For 6 crystals of the Cu3Au type that contain tungsten, the mean nearest-neighbour distance, density of states near the Fermi level and Fermi velocity given below were obtained from r2SCAN calculations performed in VASP 6.6.1.

| crystal | mean nearest-neighbour distance (Å) | DOS within 0.2 eV of the Fermi level (states/eV per atom) | mean Fermi velocity (×10⁵ m/s) |
|---|---|---|---|
| PtW3 | 2.796 | 0.68 | 6.622 |
| Zn3W | 2.702 | 0.20 | 6.324 |
| NiW3 | 2.733 | 0.72 | 5.602 |
| TaW3 | 2.877 | 1.28 | 3.623 |
| Co3W | 2.517 | 0.34 | 3.320 |
| Ag3W | 2.886 | 2.05 | 1.841 |

For the majority of entries, a higher density of states near the Fermi level is accompanied by a larger mean nearest-neighbour distance. NiW3 and PtW3 run counter to this trend. The density of states near the Fermi level is 0.72 states/eV per atom for NiW3 and 0.68 states/eV per atom for PtW3, whereas the mean nearest-neighbour distance is 2.733 Å and 2.796 Å, so that the mean nearest-neighbour distance of NiW3 is smaller despite its higher density of states near the Fermi level. The smallest mean nearest-neighbour distance in the table is that of Co3W (2.517 Å), and the largest mean nearest-neighbour distance is that of Ag3W (2.886 Å).